Computed maximum atomic spin moment and distance to the site's neighbours for a set of point defects in crystals that contain strontium

This table collects the calculated maximum atomic spin moment and distance to the site's neighbours of 13 point defects in crystals that contain strontium. The unnamed code serves for all calculations, which use r2SCAN+rVV10.

```
crystal    crystal structure                      defect  max. spin moment of an atom (μB)  mean distance to neighbours (Å)
Sr3Ti2O7              I4/mmm   P-doped, cell of 48 atoms                              0.44                            2.332
SrAlGaS4              P4/nbm  Sn-doped, cell of 28 atoms                              0.18                            2.540
Sr2SnO4                 Cmce  Bi-doped, cell of 28 atoms                              0.19                            2.188
SrS3                    Aea2                      25% Lu                              0.24                            2.970
SrWO4               I4_1/amd                       25% V                              0.23                            1.708
SrAgBiSe3             P2_1/m  Sn-doped, cell of 24 atoms                              0.18                            2.884
SrTiO3                I4/mcm  Zn-doped, cell of 40 atoms                              0.19                            2.003
SrCuO2                P4/mmm  Fe-doped, cell of 32 atoms                              2.92                            1.884
SrLu2O4                 Cmcm  In-doped, cell of 28 atoms                              0.19                            2.587
SrCaSb                I4/mmm  Si-doped, cell of 30 atoms                              0.03                            3.296
BaSrTi2O6                R3m  Fe-doped, cell of 40 atoms                              3.29                            1.960
Sr2RuO4               I4/mmm  Fe-doped, cell of 35 atoms                              3.92                            1.992
SrLiTiH6               F-43m  Zn-doped, cell of 36 atoms                              0.67                            1.838
```

The maximum atomic spin moment and the distance to the site's neighbours run in opposite directions: where the maximum atomic spin moment is larger, the distance to the site's neighbours is usually smaller. Fe-doped Sr2RuO4 and SrWO4 with 25% V illustrate a departure: the maximum atomic spin moment is 3.92 μB for Fe-doped Sr2RuO4 and 0.23 μB for SrWO4 with 25% V, but the distance to the site's neighbours of Fe-doped Sr2RuO4 (1.992 Å) is larger than that of SrWO4 with 25% V (1.708 Å). The largest maximum atomic spin moment belongs to Fe-doped Sr2RuO4 (3.92 μB) and the smallest maximum atomic spin moment to Si-doped SrCaSb (0.03 μB).